**Films that contain sulfur: computed mean nearest-neighbour distance and band gap**

We calculated the mean nearest-neighbour distance and band gap of 8 films that contain sulfur. The method was WC, and the program was SIESTA. The results are in the table.

| crystal | crystal structure | film | mean nearest-neighbour distance (Å) | band gap (eV) |
|---|---|---|---|---|
| La3B3S2O7(010) | – | 8 Å, S at the surface | 1.645 | 2.02 |
| Si3Sn3S2O10(010) | – | 10 Å, S at the surface | 1.904 | 0.00 |
| CdZnS2(11-20) | P3m1 | 5.9 Å | 2.348 | 2.54 |
| Mg2Zn2SeS3(11-20) | P3m1 | 7.9 Å | 2.358 | 2.86 |
| CdS(110) | zinc blende | 4.1 Å | 2.458 | 2.33 |
| KAuS(100) | Cmcm | 12.5 Å | 2.611 | 2.00 |
| SnPbTeS(11-20) | R3m | 6.5 Å | 2.761 | 0.36 |
| RbNaS(111) | – | 9 Å, Na at the surface | 3.276 | 1.69 |

The largest mean nearest-neighbour distance belonged to RbNaS(111). It came to 3.276 Å. The smallest belonged to La3B3S2O7(010), at 1.645 Å. Band gap and mean nearest-neighbour distance showed no clear relation in this table.